### Ionisation energy and band gap for a set of films with (100) faces

Using VASP with HSE03, we calculated the ionisation energy and band gap of 11 films with (100) faces. The results are tabulated here. The structures used here come from relaxations with PBEsol.

```
crystal,crystal structure,film,ionisation energy (eV),band gap (eV)
GeO2(100),rutile,8.9 Å,9.633,3.777
TiSnO4(100),I-4m2,7.7 Å,8.032,3.999
ZrTiO4(100),I-4m2,7.8 Å,7.644,4.324
Si3SnF(100),–,"13 Å, H-capped, F at the surface",7.036,1.169
MgHg2SeS2(100),I-4m2,4.2 Å,5.987,2.160
Zn5TeSe2S2(100),Imm2,8.0 Å,5.629,2.305
Al2GaSb2As(100),Imm2,8.5 Å,5.253,1.304
GaIn2As3(100),I-4m2,6.3 Å,5.136,0.643
SiGe3(100),P-4m2,"5.9 Å, H-capped",4.952,1.976
HfWO4(100),P2_1,9.8 Å,4.941,0.684
PbTe(100),NiAs type,8.9 Å,4.654,0.841
```

The largest band gap in the table belongs to ZrTiO4(100) (4.324 eV), the smallest to GaIn2As3(100) (0.643 eV). The data show a tendency for ionisation energy to be higher where band gap is larger. An exception is ZrTiO4(100), whose band gap of 4.324 eV exceeds that of GeO2(100) (3.777 eV), yet whose ionisation energy (7.644 eV) is lower than that of GeO2(100) (9.633 eV). A mean band gap of 3.196 eV is found for the 4 crystals that contain oxygen. The remaining crystals average 1.485 eV.